The numbers in this table are calculated, not measured: density of states near the Fermi level, band gap and mean nearest-neighbour distance for 9 crystals that contain sulfur, from r2SCAN runs in the unnamed plane-wave code. The mean atomic mass is not a calculated result. It follows directly from the formula.

| crystal | DOS within 0.2 eV of the Fermi level (states/eV per atom) | band gap (eV) | mean nearest-neighbour distance (Å) | mean atomic mass (u) |
|---|---|---|---|---|
| Cd2SnPbS4 (Cmmm) | 0.14 | 0.0 | 2.8166 | 84.87 |
| Cd3SnTe2S2 (P4/mmm) | 0.14 | 0.0 | 2.8539 | 96.91 |
| LuAuSeS (I4_1md) | 0.19 | 0.0 | 2.6956 | 120.74 |
| SiSnS (P4/nmm) | 0.25 | 0.0 | 2.6359 | 59.62 |
| La2TiPtS6 (Fm-3m) | 0.28 | 0.0 | 2.5625 | 71.31 |
| Ba2PbBiS6 (C2/m) | 0.39 | 0.0 | 2.7590 | 88.32 |
| BaVS3 (P6_3/mmc) | 0.42 | 0.0 | 2.5703 | 56.89 |
| Rh3Pb2S2 (R-3m) | 0.53 | 0.0 | 2.4733 | 112.46 |
| Ba2CuS3 (P-6) | 1.02 | 0.0 | 2.4835 | 72.40 |

Density of states near the Fermi level and mean nearest-neighbour distance tend to move in opposite directions here: where the density of states near the Fermi level is higher, the mean nearest-neighbour distance is mostly smaller. Not every pair follows it. For Ba2PbBiS6 the density of states near the Fermi level is 0.39 states/eV per atom and for SiSnS it is 0.25 states/eV per atom, but the mean nearest-neighbour distance of Ba2PbBiS6 (2.7590 Å) is larger than that of SiSnS (2.6359 Å).